Calculated maximum gap near the Fermi level, change in volume per atom and distance to the site's neighbours of barium-doped crystals

Calculations with r2SCAN, run in the unnamed plane-wave code, supplied the maximum gap near the Fermi level, change in volume per atom and distance to the site's neighbours of the 10 barium-doped crystals collected in the table below.

```
crystal	crystal structure	defect	max. gap near the Fermi level (eV)	change in volume (%)	mean distance to neighbours (Å)
Cs2SeBr6	Fm-3m	Ba-doped, cell of 36 atoms	1.948	-3.57	3.66
K4ZnP2	R-3m	Ba-doped, cell of 28 atoms	1.300	0.17	3.68
SrHfO3	I4/mcm	Ba-doped, cell of 40 atoms	4.643	0.85	2.83
Sr2ScBiO6	R-3	Ba-doped, cell of 40 atoms	2.640	0.88	2.64
KLiTaNbO6	R3	Ba-doped, cell of 40 atoms	2.739	1.38	2.81
SrGa2Te4	Cccm	Ba-doped, cell of 28 atoms	0.807	1.67	3.59
LaTaO4	Cmc2_1	Ba-doped, cell of 24 atoms	3.406	1.94	2.81
Sr2GeO4	Ama2	Ba-doped, cell of 28 atoms	4.023	2.04	2.54
LaYO3	P-3m1	Ba-doped, cell of 30 atoms	4.046	2.81	2.77
Hf3N4	I-43d	Ba-doped, cell of 28 atoms	1.703	10.80	2.69
```

There is a general trend linking the two properties. Crystals whose change in volume per atom is larger mostly have a distance to the site's neighbours that is smaller. Ba-doped LaTaO4 and Ba-doped Sr2ScBiO6 go against the tendency: Ba-doped LaTaO4 has the larger change in volume per atom of the two (1.94 % against 0.88 %), while its distance to the site's neighbours is larger (2.81 Å against 2.64 Å). Another counterexample comes from Ba-doped Hf3N4 and Ba-doped Sr2GeO4. Although Ba-doped Hf3N4 has a larger change in volume per atom (10.80 % versus 2.04 %), its distance to the site's neighbours is larger than that of Ba-doped Sr2GeO4, at 2.69 Å against 2.54 Å. The 6 crystals in the table that contain oxygen have a mean distance to the site's neighbours of 2.73 Å, compared with 3.41 Å for the rest. The largest distance to the site's neighbours in the table belongs to Ba-doped K4ZnP2, at 3.68 Å, while Ba-doped Sr2GeO4 sits at the other end with 2.54 Å.